Values of minimum direct gap and effective electron mass for crystals of three elements

The table below lists the minimum direct gap and effective electron mass of 7 crystals of three elements, calculated with LDA in CP2K. Before these calculations, all structures had been relaxed using PBE+D3(BJ). No calculation is involved in the mean atomic mass, which is obtained from the formula of each crystal.

```
crystal  structure  mean atomic mass (u)  minimum direct gap (eV)  electron mass (mₑ)
MgZnCl4       C2/m                 38.58                      4.3                0.40
CaGeF4      P4/nmm                 31.45                      4.1                0.77
MgCdI4        C2/m                107.39                      2.4                0.46
AlBN2           R3                 16.45                      2.0                0.47
MgSn5O6         Cm                 59.49                      1.3                0.32
AlB5P6        Amm2                 22.24                      0.8                0.17
AlB5As6       Amm2                 44.21                      0.7                0.14
```

At 0.77 mₑ, CaGeF4 has the largest effective electron mass in the table, and AlB5As6, at 0.14 mₑ, has the smallest. A larger effective electron mass tends to go with a larger minimum direct gap, although the relation is not strict. Against this tendency, the minimum direct gap of AlBN2 is smaller than that of MgZnCl4, 2.0 eV as opposed to 4.3 eV, even though AlBN2 has the larger effective electron mass of the two (0.47 mₑ as opposed to 0.40 mₑ). Averaged over the 3 crystals that contain boron, the effective electron mass is 0.26 mₑ. The remaining crystals give a mean of 0.49 mₑ.